# Calculated values of band gaps for crystals of three elements

For 13 crystals of three elements, the band gaps were calculated with r2SCAN using VASP 6.6.1. The results are given in the table below. Structural relaxation had been carried out beforehand with PBEsol, and those structures were used without change. The mean atomic mass in the table was obtained from the chemical formula and was not a result of the calculations.

\begin{tabular}{lrrr}
\hline
crystal & structure & band gap (eV) & mean atomic mass (u) \\
\hline
Ta2NbC3 & C2/m & 0.00 & 81.8 \\
CoIrSi2 & P2\_1 & 0.00 & 76.8 \\
CuAgRu & I4mm & 0.00 & 90.8 \\
HfTa2C3 & I4/mmm & 0.00 & 96.1 \\
MnCo6Pt & P4/mmm & 0.00 & 75.5 \\
Ru2SiGe & P2\_1/m & 0.00 & 75.7 \\
HfSi5Ge6 & P3m1 & 0.27 & 62.9 \\
MgAs2O6 & Cmmm & 0.69 & 30.0 \\
CaMgGe & half-Heusler & 0.94 & 45.7 \\
MgZnO2 & P4mm & 2.57 & 30.4 \\
KCrO2 & C2/m & 2.65 & 30.8 \\
Mg8SeS7 & P3m1 & 3.45 & 31.1 \\
Mg2ZnO3 & Immm & 3.59 & 27.0 \\
\hline
\end{tabular}

In most cases, a larger band gap was accompanied by a lower mean atomic mass. An exception was Mg8SeS7, whose band gap of 3.45 eV exceeded the 0.69 eV of MgAs2O6, while its mean atomic mass of 31.1 u was higher than the 30.0 u of MgAs2O6. For the 5 crystals that contain magnesium, the band gap averaged 2.25 eV. The other crystals averaged 0.36 eV.